The table below lists the surface energy and mean nearest-neighbour distance of 8 films that contain boron, all calculated with MACE-MPA-0 in MACE.

```
crystal        crystal structure    film  surface energy (J/m²)  mean nearest-neighbour distance (Å)
NbBO4(110)              I4_1/amd   8.8 Å                  1.248                                1.578
GaBSO2(010)                 Ima2  18.0 Å                  0.273                                1.677
FeB2(100)                   Pnma  11.9 Å                  1.832                                1.811
LuNi2B2C(100)             I4/mmm   3.4 Å                  2.021                                1.833
FeNiB2(010)                 Amm2   4.4 Å                  2.509                                1.931
LuRuB4(010)                 Pbam  11.4 Å                  2.649                                1.946
NiB(001)                    Cmcm   7.5 Å                  2.815                                1.951
WMoB2(100)                 I-4m2   7.8 Å                  3.457                                2.065
```

The surface energy spans the range from 0.273 J/m² for GaBSO2(010) to 3.457 J/m² for WMoB2(100). A larger mean nearest-neighbour distance is usually found in the crystals with a higher surface energy, although not in every case. An example that breaks the trend is NbBO4(110), which has a higher surface energy than GaBSO2(010) (1.248 J/m² and 0.273 J/m²) but a mean nearest-neighbour distance that is smaller (1.578 Å and 1.677 Å).